Using BEEF-vdW as implemented in VASP, we computed the maximum zone-centre phonon frequency without LO shift, formation energy, mean nearest-neighbour distance and bulk modulus of 9 crystals of three elements. The table below summarizes these values.

| crystal | structure | max. phonon at Γ, no LO shift (cm⁻¹) | formation energy (eV/atom) | mean nearest-neighbour distance (Å) | bulk modulus (GPa) |
|---|---|---|---|---|---|
| NaBeBi | P6_3/mmc | 471 | 0.0511 | 2.81 | 29.11 |
| Ba3InO | Pm-3m | 147 | −1.2891 | 3.00 | 31.38 |
| Sr3InO | Pm-3m | 215 | −1.3365 | 2.85 | 35.96 |
| Fe2CoPb | F-43m | 205 | 0.3797 | 2.66 | 118.93 |
| Fe2CoSn | F-43m | 238 | 0.0196 | 2.60 | 148.28 |
| Fe2CoGe | F-43m | 255 | −0.1481 | 2.48 | 184.83 |
| AlGaIr2 | P4/mmm | 357 | −0.6577 | 2.63 | 215.83 |
| MgHf3N4 | Pm-3m | 524 | −1.6062 | 2.25 | 244.32 |
| RuSiO4 | Cmmm | 843 | −1.7214 | 1.83 | 249.07 |

- Crystals with a higher maximum zone-centre phonon frequency without LO shift tend to have a smaller mean nearest-neighbour distance.
- Compare NaBeBi with Fe2CoSn. The maximum zone-centre phonon frequency without LO shift is higher for NaBeBi (471 cm⁻¹ against 238 cm⁻¹), but the mean nearest-neighbour distance of NaBeBi is larger (2.81 Å against 2.60 Å).
- Going down the group in the series Fe2CoGe 255 cm⁻¹, Fe2CoSn 238 cm⁻¹, Fe2CoPb 205 cm⁻¹, each replacement lowers the maximum zone-centre phonon frequency without LO shift.